I ran PW91 calculations in GPAW 26.7.0 for 11 crystals of space group R-3m that contain sulfur, and the table gives their band gap and lattice parameter a. Unlike the other columns, the mean atomic mass follows from the formula alone and needs no calculation.

```
crystal  band gap (eV)  mean atomic mass (u)   a (Å)
CaMgS2             2.8                 32.13  3.8698
NaCrS2             1.1                 34.78  3.5879
SrMgS2             2.7                 44.01  3.9934
BaMgS2             2.0                 56.44  4.1235
NaBiS2             1.4                 74.02  4.0677
KBiS2              1.4                 78.05  4.1526
ZnPbS2             0.2                 84.17  3.8879
AgBiS2             0.4                 95.24  4.0460
Sn2TeS             0.0                 99.27  4.3282
TlBiS2             0.4                119.37  4.1513
Pb2TeS             0.6                143.51  4.4294
```

The mean atomic mass and the lattice parameter a tend to move together in this set: crystals with a higher mean atomic mass usually have a larger lattice parameter a. An exception to this is ZnPbS2. Its mean atomic mass (84.17 u) is higher than that of BaMgS2 (56.44 u), yet its lattice parameter a (3.8879 Å) is smaller than the 4.1235 Å of BaMgS2.

The largest lattice parameter a in the table belongs to Pb2TeS (4.4294 Å), the smallest to NaCrS2 (3.5879 Å). Along CaMgS2 3.8698 Å, SrMgS2 3.9934 Å, BaMgS2 4.1235 Å, where one element moves down its group, the lattice parameter a rises step by step.